### Computed surface energy relative to the bulk and H2, ionisation energy and band gap in films with (10-10) faces

Here we consider 8 films with (10-10) faces and report their surface energy relative to the bulk and H2, ionisation energy and band gap, which were calculated at the PBEsol level with GPAW 26.7.0.

| crystal | crystal structure | film | surface energy against bulk and H2 (J/m²) | ionisation energy (eV) | band gap (eV) |
|---|---|---|---|---|---|
| SnC(10-10) | wurtzite | 6.1 Å, H-capped | −0.168 | 4.612 | 2.29 |
| Ge(10-10) | P6_3/mmc | 13.9 Å, H-capped | 0.336 | 4.194 | 0.42 |
| GeSn(10-10) | wurtzite | 7.5 Å, H-capped | 0.373 | 4.502 | 0.78 |
| SiSn(10-10) | P-3m1 | 7.3 Å, H-capped | 0.277 | 4.587 | 0.90 |
| Ge3Sn(10-10) | P-3m1 | 3.6 Å, H-capped | 0.308 | 4.731 | 1.11 |
| SiC(10-10) | wurtzite | 10.7 Å, H-capped | −0.002 | 4.934 | 2.58 |
| SiGe(10-10) | wurtzite | 6.8 Å, H-capped | 0.238 | 4.529 | 0.97 |
| C(10-10) | P6_3/mmc | 10.8 Å, H-capped | −0.645 | 2.920 | 2.06 |

In most cases, a crystal with a higher surface energy relative to the bulk and H2 than another has a smaller band gap. An example of an exception is provided by SiC(10-10) and C(10-10). The surface energy relative to the bulk and H2 is higher for SiC(10-10) (−0.002 J/m²) than for C(10-10) (−0.645 J/m²), but the band gap is larger for SiC(10-10), at 2.58 eV against 2.06 eV. If we separate the 3 crystals that contain carbon from the rest, their mean surface energy relative to the bulk and H2 is −0.272 J/m², against 0.306 J/m² for the others. The highest surface energy relative to the bulk and H2 in the table belongs to GeSn(10-10) (0.373 J/m²), and the lowest to C(10-10) (−0.645 J/m²).